**Maximum atomic spin moments across crystals of space group P4/mmm**

The table lists the maximum atomic spin moments of 9 crystals of space group P4/mmm, calculated with HSE03 in VASP 6.6.1. The structures were relaxed beforehand with r2SCAN, a different method. The mean atomic mass is not a calculated result but follows from the formula.

| crystal | max. spin moment of an atom (μB) | mean atomic mass (u) |
|---|---|---|
| NbFePb2O6 | 4.25 | 65.9 |
| Ba2NbRuO6 | 0.83 | 56.5 |
| Sr2TaRuO6 | 0.84 | 55.3 |
| Ba2NbFeO6 | 4.22 | 51.9 |
| La2AlRuO6 | 0.76 | 50.2 |
| La2AlFeO6 | 4.21 | 45.7 |
| BaZrFe2O6 | 4.24 | 43.6 |
| Sr2NbFeO6 | 4.22 | 42.0 |
| KCoF3 | 2.77 | 31.0 |

The largest maximum atomic spin moment belongs to NbFePb2O6 at 4.25 μB, the smallest maximum atomic spin moment to La2AlRuO6 at 0.76 μB. No clear trend connects maximum atomic spin moment with mean atomic mass in this table.